With SevenNet-l3i5 in SevenNet, the longitudinal speed of sound, elastic constant C33 and elastic constant C13 were calculated for 8 crystals of space group P-3m1. The table collects the results.

| crystal | longitudinal speed of sound (km/s) | C33 (GPa) | C13 (GPa) |
|---|---|---|---|
| Ga2InBiO6 | 5.7 | 228.2 | 130.53 |
| ScGa3Cu4O8 | 6.2 | 446.9 | 109.70 |
| SrCa2As2 | 4.2 | 44.1 | 26.04 |
| TiTa2Co9 | 5.3 | 337.6 | 147.84 |
| IrRu | 5.2 | 510.1 | 265.50 |
| Ag3Bi2SbTe6 | 3.0 | 61.6 | 37.98 |
| SrCa2Sb2 | 3.6 | 32.4 | 28.58 |
| SrCa2P2 | 5.0 | 47.0 | 25.41 |

At the top end of the longitudinal speed of sound range stands ScGa3Cu4O8 with 6.2 km/s. The bottom end is Ag3Bi2SbTe6 with 3.0 km/s. Across the table, a higher longitudinal speed of sound is mostly found in crystals whose elastic constant C33 is higher. For IrRu and Ga2InBiO6 the tendency is reversed: elastic constant C33 510.1 GPa against 228.2 GPa, longitudinal speed of sound 5.2 km/s against 5.7 km/s, so IrRu has the higher elastic constant C33 but the lower longitudinal speed of sound. The longitudinal speed of sound decreases steadily down the group: SrCa2P2 5.0 km/s, SrCa2As2 4.2 km/s, SrCa2Sb2 3.6 km/s.